**Calculated ionisation energy and band gap for films with (100) faces**

For 9 films with (100) faces I computed the ionisation energy and band gap with PBEsol in VASP, and the results are collected in the table below.

| crystal | crystal structure | film | ionisation energy (eV) | band gap (eV) |
|---|---|---|---|---|
| TaAlO4(100) | C2/m | 11.6 Å | 7.7 | 3.89 |
| Cs3H3Cl2F4(100) | – | 9 Å, Cl at the surface | 6.9 | 4.90 |
| Si2CN4(100) | Aea2 | 13.8 Å | 6.6 | 3.72 |
| MgZn5O6(100) | C2 | 9.7 Å | 6.2 | 1.46 |
| ZnTl2GeSe4(100) | I-42m | 7.9 Å | 5.7 | 0.82 |
| Cd5Te4Se(100) | I-4m2 | 9.1 Å | 5.3 | 1.31 |
| Ga2InAs2P(100) | Imm2 | 4.0 Å | 5.2 | 1.41 |
| Si2Ge(100) | C2/m | 11.7 Å, H-capped | 4.5 | 0.87 |
| Mg3Zn2O5(100) | C2/m | 13.0 Å | 4.2 | 0.21 |

Crystals with a larger band gap tend to have a higher ionisation energy as well, though the trend is not strict. One pair that goes against the trend is Ga2InAs2P(100) and ZnTl2GeSe4(100). The band gap is 1.41 eV for Ga2InAs2P(100) and 0.82 eV for ZnTl2GeSe4(100), while the ionisation energy is 5.2 eV and 5.7 eV, so the ionisation energy of Ga2InAs2P(100) is lower despite its larger band gap. The ionisation energy spans from 4.2 eV for Mg3Zn2O5(100) up to 7.7 eV for TaAlO4(100).